# Comparing density of states near the Fermi level and work function across films that contain silicon

For this part of the report we calculated the density of states near the Fermi level and work function of 10 films that contain silicon using WC in SIESTA, and the results are collected in the table. The geometries were relaxed first, using PBEsol, and then kept fixed for these calculations.

```
crystal,crystal structure,film,DOS within 0.2 eV of the Fermi level (states/eV per atom),work function (eV)
WSiC2(11-20),R3m,9.3 Å,0.39,4.577
PdSi(100),Pnma,13.9 Å,0.38,4.858
NiSi(100),Pnma,10.3 Å,0.38,4.741
ZrTiSi4(110),F222,6.4 Å,0.54,3.795
Si3C(11-20),R3m,5.0 Å,0.36,4.965
MnSi(001),P2_13,4.5 Å,0.63,4.304
WMoSi4(110),Cmme,7.8 Å,0.42,4.741
VCoSi(100),Pnma,8.9 Å,0.80,4.698
LaMnRuSi2(100),I-4m2,8.1 Å,0.62,3.606
TiSi2(100),Fddd,3.6 Å,0.63,3.712
```

Crystals with a higher density of states near the Fermi level mostly have a smaller work function. This does not hold for VCoSi(100) and ZrTiSi4(110), though: the density of states near the Fermi level of VCoSi(100) is higher (0.80 states/eV per atom compared with 0.54 states/eV per atom), yet its work function is larger than that of ZrTiSi4(110) (4.698 eV compared with 3.795 eV). The largest work function we found belongs to Si3C(11-20), at 4.965 eV. The smallest belongs to LaMnRuSi2(100), at 3.606 eV.